### Table of minimum direct gap and volume per atom for crystals of two elements

This table contains calculated minimum direct gap and volume per atom for 11 crystals of two elements. Method: PBEsol. Code: the unnamed code. Mean atomic masses are derived from the formulas, not from the calculations.

\begin{tabular}{lrrrr}
\hline
crystal & structure & mean atomic mass (u) & minimum direct gap (eV) & volume per atom (Å³) \\
\hline
MgO & zinc blende & 20.15 & 3.486 & 11.970 \\
Sc2O3 & R3m & 27.58 & 3.596 & 12.063 \\
HfO2 & Pbcn & 70.16 & 4.702 & 12.151 \\
BAs & zinc blende & 42.87 & 3.251 & 13.549 \\
ZnP2 & Pna2\_1 & 42.44 & 1.747 & 19.328 \\
Si5Ge & P3m1 & 35.51 & 1.373 & 20.438 \\
OsSb2 & Pnnm & 144.58 & 0.780 & 21.268 \\
CaS & rock salt & 36.07 & 3.002 & 22.343 \\
Ca2Si & Pnma & 36.08 & 0.145 & 26.578 \\
Al2Se3 & I4\_1md & 58.18 & 2.398 & 27.190 \\
AlSb & zinc blende & 74.37 & 1.471 & 29.178 \\
\hline
\end{tabular}

- The table shows a broad inverse relation between volume per atom and minimum direct gap: a larger volume per atom usually accompanies a smaller minimum direct gap.
- The trend does not hold for Al2Se3 relative to Si5Ge: volume per atom 27.190 Å³ against 20.438 Å³, minimum direct gap 2.398 eV against 1.373 eV. The crystal with the larger volume per atom thus has the larger minimum direct gap.
- A further exception is HfO2. Its volume per atom of 12.151 Å³ is larger than the 11.970 Å³ of MgO, yet its minimum direct gap of 4.702 eV is larger than the 3.486 eV of MgO.
- No crystal in the table exceeds AlSb in volume per atom (29.178 Å³), and none falls below MgO (11.970 Å³).
- Crystals that contain oxygen (3 in the table) average 12.061 Å³ in volume per atom, against 22.484 Å³ for the others.